The table below covers 15 crystals of space group Cm that contain phosphorus. Its columns give the band gap and formation energy. None of these values was measured. They come from r2SCAN calculations in GPAW 26.7.0. Unlike the other columns, the mean atomic mass depends only on the formula.

| crystal | mean atomic mass (u) | band gap (eV) | formation energy (eV/atom) |
|---|---|---|---|
| Nb4AsP3 | 67.4 | 0.000 | −1.033 |
| Zr2Hf4P5C | 88.6 | 0.000 | −1.341 |
| WMoSb2P2 | 97.5 | 0.000 | −0.080 |
| WMoAsP3 | 74.6 | 0.000 | −0.405 |
| Nb2W2As3P5 | 77.8 | 0.000 | −0.472 |
| Hf5P2CN2 | 99.4 | 0.000 | −1.323 |
| Hf5P3CN | 101.1 | 0.000 | −1.271 |
| AlIn3BP5 | 53.7 | 0.665 | −0.305 |
| In4AsP3 | 78.4 | 0.796 | −0.379 |
| Al4Sb2AsP | 57.2 | 0.880 | −0.420 |
| Al3SbAsP | 51.4 | 1.049 | −0.504 |
| AlB3P2N2 | 18.7 | 1.064 | −0.498 |
| AlIn5P6 | 65.6 | 1.367 | −0.440 |
| Al4BP5 | 27.4 | 1.502 | −0.570 |
| Al3In3AsP5 | 54.6 | 1.898 | −0.539 |

Here is a pair with almost the same mean atomic mass: AlIn3BP5 at 53.7 u, Al3In3AsP5 at 54.6 u. The band gap tells them apart. It is 0.665 eV for AlIn3BP5 and 1.898 eV for Al3In3AsP5. In most cases a higher mean atomic mass goes with a smaller band gap. Take In4AsP3 and Nb4AsP3. The mean atomic mass of In4AsP3 is higher, 78.4 u against 67.4 u. But its band gap is larger, 0.796 eV against 0.000 eV. Among the crystals that contain aluminium, 7 in all, the mean band gap is 1.204 eV. Among the others it is 0.100 eV.